For 12 crystals of space group Cm that contain platinum, the table reports bulk modulus, Young's modulus, mean nearest-neighbour distance and formation energy as obtained from calculations with MACE-MPA-0. These calculations were carried out in MACE.

```
crystal        bulk modulus (GPa)  Young's modulus (GPa)  mean nearest-neighbour distance (Å)  formation energy (eV/atom)
Pt8Si7Ge                    187.4                 170.32                                2.433                      −0.663
Co2Pt5IrSi8                 197.9                 216.76                                2.359                      −0.662
Co2Pt5RuSi8                 189.9                 205.68                                2.356                      −0.648
Co2NiPt5Si8                 188.0                 208.79                                2.340                      −0.636
Pd3PtSi2Ge2                 135.1                 134.87                                2.475                      −0.523
NiPd6PtSi4Ge4               130.2                 135.24                                2.445                      −0.486
TiNi2Pt2Mo                  230.9                 232.14                                2.653                      −0.458
PtIr7SiGe7                  172.0                 185.28                                2.471                      −0.401
Pt4Se3S5                     55.8                  59.92                                2.426                      −0.356
CoNi3Pt2                    216.7                 241.26                                2.567                      −0.035
Co2CuPt                     191.6                 214.54                                2.538                       0.006
NiAuPdPt                    166.2                 126.18                                2.669                       0.054
```

- The data show a tendency for the formation energy and the mean nearest-neighbour distance to move together. A crystal with a higher formation energy mostly has a larger mean nearest-neighbour distance.
- A counterexample is found in Pt4Se3S5 and Pd3PtSi2Ge2. With −0.356 eV/atom against −0.523 eV/atom, Pt4Se3S5 has the higher formation energy. With 2.426 Å against 2.475 Å, its mean nearest-neighbour distance is still smaller than that of Pd3PtSi2Ge2.
- NiAuPdPt shows the largest mean nearest-neighbour distance in the table, with 2.669 Å. Co2NiPt5Si8 lies at the other end, with 2.340 Å.